Calculated mean nearest-neighbour distance and surface energy for films with (100) faces that contain platinum

This page lists the mean nearest-neighbour distance and surface energy of 16 films with (100) faces that contain platinum. I calculated all values with MEAM in LAMMPS.

| crystal | crystal structure | film | mean nearest-neighbour distance (Å) | surface energy (J/m²) |
|---|---|---|---|---|
| TiPt(100) | Pmma | 9.1 Å | 2.7654 | 2.5 |
| PtMo(100) | Pmma | 6.8 Å | 2.6807 | 2.3 |
| VPt3(100) | I4/mmm | 5.8 Å | 2.6665 | 2.6 |
| VPt2(100) | Immm | 9.6 Å | 2.6138 | 2.8 |
| NiPt(100) | C2/m | 13.1 Å | 2.5789 | 1.7 |
| Cu2Pt(100) | C2/m | 11.9 Å | 2.5531 | 1.9 |
| CuPt(100) | C2/m | 10.6 Å | 2.5517 | 1.9 |
| Al2Pt(100) | I4/mcm | 6.1 Å | 2.5511 | 0.9 |
| Ni3Pt2(100) | C2/m | 11.2 Å | 2.5508 | 2.0 |
| Cu5Pt(100) | C2/m | 10.5 Å | 2.5431 | 1.3 |
| Ni4Pt3(100) | C2/m | 16.0 Å | 2.5414 | 2.0 |
| Ni3Pt(100) | C2/m | 8.5 Å | 2.5011 | 1.6 |
| Ni6Pt(100) | C2/m | 5.0 Å | 2.4906 | 1.7 |
| Cu6Pt(100) | C2/m | 8.6 Å | 2.4878 | 1.3 |
| Ni5Pt(100) | C2/m | 6.1 Å | 2.4836 | 1.5 |
| Ni2Pt(100) | I4/mmm | 5.3 Å | 2.4215 | 1.7 |

The largest mean nearest-neighbour distance in the table belongs to TiPt(100) (2.7654 Å), the smallest to Ni2Pt(100) (2.4215 Å). Crystals with a larger mean nearest-neighbour distance mostly have a higher surface energy as well, though not in every case.

Al2Pt(100) does not fit the trend. Compared with Ni2Pt(100), its mean nearest-neighbour distance is larger (2.5511 Å against 2.4215 Å), while its surface energy is lower (0.9 J/m² against 1.7 J/m²). The mean nearest-neighbour distance hardly separates Al2Pt(100) (2.5511 Å) from Ni3Pt2(100) (2.5508 Å). The surface energy does: 0.9 J/m² against 2.0 J/m².